# Volume per atom and density across crystals that contain oxygen

We calculate the volume per atom and density of 8 crystals that contain oxygen with PW91+U, using VASP, and collect the results in the table below.

```
crystal   structure  volume per atom (Å³)  density (g/cm³)
Ta2Pb2O7      Fd-3m                14.319             9.36
Ta2Cd2O7      Fd-3m                13.202             7.99
Ta2Mn2O7      Fd-3m                12.664             6.96
Ca2Ta2O7      Fd-3m                13.238             6.32
LaTiSeO2     P4/mmm                16.888             5.86
SnSiO4         Cmmm                10.207             5.72
LaTiSO2      P4/mmm                15.657             5.32
TiSiO4         Cmmm                 9.478             4.09
```

The largest volume per atom belongs to LaTiSeO2, with 16.888 Å³. At the other end, the volume per atom of TiSiO4 is smallest, with 9.478 Å³. No consistent trend links the density to the volume per atom among the crystals listed. We obtain each density by dividing the mean atomic mass, in u, by the volume per atom, in Å³, and multiplying the quotient by 1.6605 to convert to g/cm³.